Exercise: comparing density, formation energy and mean nearest-neighbour distance across crystals that contain cadmium

Here we look at 10 crystals that contain cadmium. Their density, formation energy and mean nearest-neighbour distance were calculated with PBEsol, using VASP 6.6.1, and are collected in the table.

\begin{tabular}{lrrrr}
\hline
crystal & structure & density (g/cm³) & formation energy (eV/atom) & mean nearest-neighbour distance (Å) \\
\hline
SrCd2O3 & Immm & 6.7 & -1.597 & 2.283 \\
MgCd3O4 & Cmmm & 7.2 & -1.461 & 2.247 \\
MgZn2CdSi2O8 & C2 & 4.5 & -2.216 & 1.750 \\
Mg3Cd4HgSe4S4 & P3m1 & 4.7 & -0.795 & 2.507 \\
MgCd2Pb & P6\_3/mmc & 7.3 & 0.135 & 2.973 \\
Cd2AsCl & P3m1 & 4.8 & -0.325 & 2.604 \\
CdGeP2 & R3m & 4.5 & 0.055 & 2.362 \\
CdCuGeO4 & Pmc2\_1 & 6.8 & -1.186 & 1.980 \\
CaMg2ZnCd2O6 & Cm & 4.7 & -1.948 & 2.025 \\
MgCd2HgTe2S2 & Cm & 5.5 & -0.527 & 2.613 \\
\hline
\end{tabular}

On the whole, a larger mean nearest-neighbour distance goes with a higher formation energy in this table. Check SrCd2O3 and CdCuGeO4 for yourself. SrCd2O3 has the larger mean nearest-neighbour distance (2.283 Å, against 1.980 Å for CdCuGeO4), yet its formation energy (-1.597 eV/atom) is lower than that of CdCuGeO4 (-1.186 eV/atom). Likewise, MgCd2HgTe2S2 and CdGeP2 do not follow the tendency. For MgCd2HgTe2S2 we find a mean nearest-neighbour distance of 2.613 Å and a formation energy of -0.527 eV/atom, for CdGeP2 a mean nearest-neighbour distance of 2.362 Å and a formation energy of 0.055 eV/atom. So MgCd2HgTe2S2 has the larger mean nearest-neighbour distance, while its formation energy is lower. Looking down the mean nearest-neighbour distance column, the largest value belongs to MgCd2Pb (2.973 Å) and the smallest to MgZn2CdSi2O8 (1.750 Å).